The table below lists the band gaps of 14 crystals of space group R3, as calculated with LAK in VASP. The structural parameters on which these values rest were obtained in an earlier relaxation with r2SCAN. The mean atomic mass in the table is not a result of the calculations but follows directly from the chemical formula. The calculations do not show that every one of these crystals can be produced, and a number of them are purely hypothetical.

```
crystal     band gap (eV)  mean atomic mass (u)
Mg2SiGeO6            5.94                 24.53
Lu2YScO6             4.65                 57.98
Mg3Al2S6             3.96                 29.02
TiCd2SnO6            3.01                 48.74
Al2Hg3S6             1.75                 77.10
Ga3PN2               0.88                 44.69
Cr4Se3S3             0.60                 54.11
GaIn6Sb7             0.31                115.07
Ga3AsN2              0.23                 52.02
TaNb5N6              0.00                 60.79
CuAgAu4Sn6           0.00                139.30
Ru3MoGe4             0.00                 86.21
Au4SnSb              0.00                171.39
Ga3SbN2              0.00                 59.82
```

In general, a larger band gap goes together with a lower mean atomic mass in this set, although the relation is not strict. Lu2YScO6 and Ga3PN2 illustrate that the relation is not strict: Lu2YScO6 has the larger band gap of the two (4.65 eV against 0.88 eV), yet the higher mean atomic mass (57.98 u against 44.69 u). Another case of this kind concerns Al2Hg3S6 and Ga3AsN2. The band gap of Al2Hg3S6 is larger, at 1.75 eV as opposed to 0.23 eV, while its mean atomic mass is higher, with 77.10 u for Al2Hg3S6 and 52.02 u for Ga3AsN2. For the subset of 3 crystals that contain oxygen, the average band gap amounts to 4.53 eV, whereas the other crystals give an average of 0.70 eV. In the series Ga3PN2 0.88 eV, Ga3AsN2 0.23 eV, Ga3SbN2 0.00 eV, in which one element is replaced by the next member of its group, the band gap decreases at every step.